Debye temperature and minimum optical phonon frequency across crystals that contain zinc

The table lists Debye temperature and minimum optical phonon frequency for 9 crystals that contain zinc. All values were calculated with PBE in Quantum ESPRESSO 7.5.

```
crystal,elastic Debye temperature (K),min. optical phonon at Γ (cm⁻¹)
ZnAl2O4 (spinel),735.0,184.2
ZnSiN2 (P3m1),664.1,164.7
ZnSiN2 (R3m),658.8,165.2
VZn3 (Cu3Au type),416.0,150.4
ZnF2 (rutile),388.7,68.5
ZnAlInS4 (R3m),325.7,57.1
ScZnAlPd (F-43m),309.6,103.7
Zn4TeSe3 (P-43m),251.3,61.6
ZnCdSeS (P3m1),233.1,47.6
```

ZnAl2O4 has the highest minimum optical phonon frequency, at 184.2 cm⁻¹. ZnCdSeS has the lowest, at 47.6 cm⁻¹. Minimum optical phonon frequency and Debye temperature tend to go together. Where the minimum optical phonon frequency is higher, the Debye temperature is usually higher too. ZnSiN2 (R3m) and ZnSiN2 (P3m1) are one exception. The minimum optical phonon frequency of ZnSiN2 (R3m) is higher (165.2 cm⁻¹ against 164.7 cm⁻¹). But its Debye temperature is lower (658.8 K against 664.1 K).